Formation energy, effective hole mass, effective electron mass and band gap across crystals of space group R-3m

The numbers below are calculated, not measured: formation energy, effective hole mass, effective electron mass and band gap for 11 crystals of space group R-3m, obtained with PBEsol in VASP.

| crystal | formation energy (eV/atom) | hole mass (mₑ) | electron mass (mₑ) | band gap (eV) |
|---|---|---|---|---|
| CaZnTe2 | -0.811 | 0.334 | 0.24 | 0.3 |
| Sc2InB2N5 | -0.174 | 0.587 | 0.36 | 0.4 |
| CaGeN2 | -0.269 | 0.815 | 0.29 | 0.8 |
| YSc2Ga2N5 | -1.217 | 0.621 | 0.40 | 0.9 |
| CsYTe2 | -1.400 | 0.320 | 0.43 | 1.1 |
| CaSnS2 | -1.284 | 0.292 | 0.26 | 1.1 |
| Ca3Ta4SnO14 | -2.928 | 2.466 | 0.74 | 1.3 |
| LaTlSe2 | -1.394 | 0.314 | 1.02 | 1.4 |
| KLaTe2 | -1.447 | 0.464 | 0.53 | 1.5 |
| Rb2LiInCl6 | -1.683 | 1.480 | 0.68 | 3.3 |
| Ba2SrP2O8 | -3.007 | 2.119 | 0.85 | 5.5 |

Looking down the columns, crystals with a larger band gap usually also show a larger effective electron mass. CaSnS2 and Sc2InB2N5 go against the trend. The band gap is larger for CaSnS2 (1.1 eV versus 0.4 eV), but the effective electron mass of CaSnS2 (0.26 mₑ) is smaller than that of Sc2InB2N5 (0.36 mₑ).

Whether every one of these crystals can be made is a separate question that these calculations do not answer. Some exist only on paper.